Here we collect 6 crystals of space group I-4. For each, the net spin moment per atom and band gap were calculated with PBE, using SIESTA 5.4.2.

```json
[
  {"crystal": "ZrHfTiNbO8", "net moment per atom (μB)": 0.031, "band gap (eV)": 0.000},
  {"crystal": "BaCoSnS4", "net moment per atom (μB)": 0.428, "band gap (eV)": 0.451},
  {"crystal": "BaCoSnTe4", "net moment per atom (μB)": 0.429, "band gap (eV)": 0.000},
  {"crystal": "BaCoSnSe4", "net moment per atom (μB)": 0.429, "band gap (eV)": 0.413},
  {"crystal": "LiMnAsO4", "net moment per atom (μB)": 0.714, "band gap (eV)": 1.486},
  {"crystal": "LiMnPO4", "net moment per atom (μB)": 0.714, "band gap (eV)": 2.732}
]
```

Crystals with a larger net spin moment per atom mostly have a larger band gap as well, although this is a tendency rather than a strict rule. Not every pair follows this. Although BaCoSnTe4 has a larger net spin moment per atom than BaCoSnS4 (0.429 μB against 0.428 μB), its band gap is smaller (0.000 eV against 0.451 eV).

Band gaps calculated with PBE are usually smaller than measured ones.